For 9 crystals of the Cu3Au type, the lattice parameter a and formation energy were computed at the PW91 level with SIESTA. The values are given in the table.

| crystal | a (Å) | formation energy (eV/atom) |
|---|---|---|
| Cu3Ir | 3.695 | 0.13 |
| Cu3Au | 3.780 | -0.03 |
| CuIr3 | 3.830 | 0.22 |
| FePd3 | 3.891 | -0.13 |
| FePt3 | 3.917 | -0.22 |
| Ti3Au | 4.074 | -0.24 |
| Ag3Au | 4.167 | -0.05 |
| CaBi3 | 5.012 | -0.42 |
| SrBi3 | 5.091 | -0.51 |

The extremes of the lattice parameter a were 5.091 Å for SrBi3 and 3.695 Å for Cu3Ir. Across the table, the formation energy mostly decreased where the lattice parameter a increased.

The tendency did not hold for Ag3Au compared with FePt3: with a larger lattice parameter a (4.167 Å against 3.917 Å), Ag3Au had a higher formation energy, -0.05 eV/atom against -0.22 eV/atom. Averaged over the 3 crystals that contain copper, the lattice parameter a was 3.768 Å. The remaining crystals averaged 4.359 Å.